Calculations with r2SCAN in the unnamed code were performed for 18 crystals that contain magnesium, and the resulting elastic constant C13 and mean nearest-neighbour distance are collected in the table below.

```
crystal	structure	C13 (GPa)	mean nearest-neighbour distance (Å)
MgCd2Se2S	I-4m2	47.23	2.56
Mg3ZnIn2	P-62m	32.57	2.98
Mg2Ni3N	R-3m	85.30	2.31
MgZnSi2O6	R3	86.54	1.81
MgSn2Bi2	R-3m	28.29	3.06
MgCd5Se3S3	P3m1	38.78	2.56
MgSnN2	P3m1	71.61	2.04
MgSn2P2	R-3m	29.44	2.69
Mg3Te2Se	P3m1	26.42	2.68
MgGaInO4	R3m	117.55	1.98
Ca3MgO4	P4/mmm	64.02	2.24
MgSb2O6	P4_2/mnm	118.49	1.99
MgSn2As2	R-3m	28.26	2.78
MgSn2Sb2	R-3m	27.12	2.97
MgGa2Te4	I-4	24.99	2.66
NaMgSb	P4/nmm	15.68	2.98
Mg2Cd3S5	I-4m2	53.24	2.49
SrMg2Si2	P-3m1	34.48	2.82
```

A higher elastic constant C13 tends to go with a smaller mean nearest-neighbour distance in this table. Mg3ZnIn2 and MgGa2Te4 run against this tendency. Although Mg3ZnIn2 has the higher elastic constant C13 (32.57 GPa, compared with 24.99 GPa for MgGa2Te4), its mean nearest-neighbour distance of 2.98 Å is larger than the 2.66 Å of MgGa2Te4. The elastic constant C13 ranges from 15.68 GPa for NaMgSb to 118.49 GPa for MgSb2O6.